### Table of net spin moment per atom and band gap for crystals that contain oxygen

Listed are 7 crystals that contain oxygen with their net spin moment per atom and band gap, all calculated with LDA+U as implemented in SIESTA. All crystal structures are those relaxed with r2SCAN before the present runs.

<table>
<tr><th>crystal</th><th>net moment per atom (μB)</th><th>band gap (eV)</th></tr>
<tr><td>MnCO3 (R-3c)</td><td>0.000</td><td>3.488</td></tr>
<tr><td>MnSO4 (Cmcm)</td><td>0.833</td><td>3.220</td></tr>
<tr><td>TiMnO3 (R3c)</td><td>0.000</td><td>2.179</td></tr>
<tr><td>NbFeO4 (P2/c)</td><td>0.833</td><td>1.624</td></tr>
<tr><td>BaSrMn2O6 (P-6m2)</td><td>0.600</td><td>1.548</td></tr>
<tr><td>V2WMoO10 (P-4)</td><td>0.143</td><td>1.474</td></tr>
<tr><td>BaFe2P2O8 (P-1)</td><td>0.615</td><td>0.285</td></tr>
</table>

In this set, net spin moments per atom and band gaps vary without any clear connection.